### Band gaps for a set of crystals of space group Pm that contain selenium

We calculated the band gaps of 20 crystals of space group Pm that contain selenium. The method was r2SCAN, and the program was VASP 6.6.1. The results fill the table below. Before these calculations, the structures had been relaxed with PBEsol. The mean atomic mass is simply worked out from the chemical formula, not from the calculations.

| crystal | mean atomic mass (u) | band gap (eV) |
|---|---|---|
| La8Te3Se3N4 | 99 | 1.00 |
| Zn2Cd2Te2SeS | 90 | 0.64 |
| Zn2Cd2TeSe3 | 90 | 1.31 |
| Rb2Se2SN2O3 | 44 | 1.26 |
| Cu2SeC2SN2 | 36 | 2.22 |
| Zn3CdSe4 | 78 | 1.61 |
| ZrCu2PbSe4 | 93 | 0.31 |
| Hg2Pb2TeSe3 | 148 | 0.84 |
| Cd2Hg2TeSe2S | 118 | 0.00 |
| AlGaIn2Se4 | 80 | 1.08 |
| Mg2Cd2HgSe4S | 82 | 0.94 |
| Cd6Sn2TeSe7 | 100 | 0.19 |
| Sn4Te2Se3S3 | 89 | 0.00 |
| Ag2SeC2SN2 | 47 | 2.34 |
| Cd3HgSe4 | 107 | 0.63 |
| ZnHg3TeSe2S | 123 | 0.00 |
| Mg2HgTeSeS | 81 | 0.95 |
| Au2SeC2SN2 | 70 | 2.01 |
| La8Se3S3N4 | 83 | 1.25 |
| Hg4Te2SeS | 146 | 0.00 |

Crystals with a higher mean atomic mass mostly have a smaller band gap. The rule is not strict, though. The tendency does not hold for Hg2Pb2TeSe3 and Sn4Te2Se3S3. With 148 u against 89 u, Hg2Pb2TeSe3 has the higher mean atomic mass, but with 0.84 eV against 0.00 eV, its band gap is larger. Similar mean atomic mass does not mean similar band gap. Zn2Cd2TeSe3 and Sn4Te2Se3S3 show this, with a mean atomic mass of 90 u and 89 u but a band gap of 1.31 eV and 0.00 eV.